### Calculated effective electron mass and minimum direct gap of crystals that contain cadmium

Using FLEUR MaX-R8.1 with LDA, the effective electron mass and minimum direct gap were calculated for 10 crystals that contain cadmium, and the table below gives the values. The crystal structures had been relaxed beforehand with PBE.

| crystal | structure | electron mass (mₑ) | minimum direct gap (eV) |
|---|---|---|---|
| Mg2Cd2TeSe3 | P3m1 | 0.10 | 0.7 |
| Cd2PbF6 | I4/mmm | 0.44 | 3.1 |
| ZnCdTe2 | P-4m2 | 0.04 | 0.5 |
| MgCd2Se2S | Imm2 | 0.11 | 0.9 |
| CdPb2Cl6 | I4/mmm | 0.33 | 2.2 |
| CaCdF4 | Pmmn | 0.54 | 3.9 |
| CdPbTeS | R3m | 0.15 | 1.2 |
| CdS | zinc blende | 0.09 | 0.7 |
| BeCdSi2P4 | I-4 | 0.34 | 1.4 |
| MgCd2TeSe2 | P3m1 | 0.06 | 0.4 |

Where the minimum direct gap is larger, the effective electron mass is mostly larger too. ZnCdTe2 and MgCd2TeSe2 run against this tendency: the minimum direct gap of ZnCdTe2 is larger (0.5 eV against 0.4 eV), yet its effective electron mass is smaller (0.04 mₑ against 0.06 mₑ). Among these crystals, the largest effective electron mass belongs to CaCdF4 (0.54 mₑ) and the smallest effective electron mass to ZnCdTe2 (0.04 mₑ).